The table below lists the net spin moments per atom of 19 crystals that contain lanthanum, calculated with PBEsol in GPAW 26.7.0. The structures used were not relaxed with the present method but had been relaxed earlier with PBE. Unlike the other columns, the mean atomic mass is taken from the formula rather than from the calculations.

```
crystal                    net moment per atom (μB)  mean atomic mass (u)
LaCeBr6 (P-6)                                  0.12                    95
LaMnCo (Imma)                                  1.04                    84
LaCo2As2 (I4/mmm)                              0.33                    81
LaFeBi2O6 (R3)                                 0.50                    71
Ba2LaIrO6 (Fm-3m)                              0.20                    70
LaLu2TiO6 (P3m1)                               0.10                    63
LaCeCl6 (P-6)                                  0.12                    61
La2CoSnO6 (Fm-3m)                              0.29                    55
LaTiFe4Si4 (C2/m)                              0.04                    52
La2AlRuO6 (R-3)                                0.09                    50
La2GaFeO6 (R-3)                                0.50                    50
La2MnAl8 (P4/mmm)                              0.14                    50
LaCoO3 (cubic perovskite)                      0.31                    49
La2TiCoO6 (Fm-3m)                              0.29                    48
LaCrO3 (R-3c)                                  0.00                    48
LaTiO3 (P3m1)                                  0.20                    47
La2AlFeO6 (R-3)                                0.50                    46
La2CrAlO6 (R-3)                                0.30                    45
La4Al3FeO12 (Im-3m)                            0.25                    44
```

The largest net spin moment per atom in the table is found for LaMnCo (1.04 μB), and the smallest net spin moment per atom for LaCrO3 (0.00 μB). Within this table, mean atomic mass cannot be predicted from net spin moment per atom in any evident way. Averaged over the 5 crystals that contain cobalt, the net spin moment per atom comes to 0.45 μB, while the other crystals give a mean of 0.22 μB.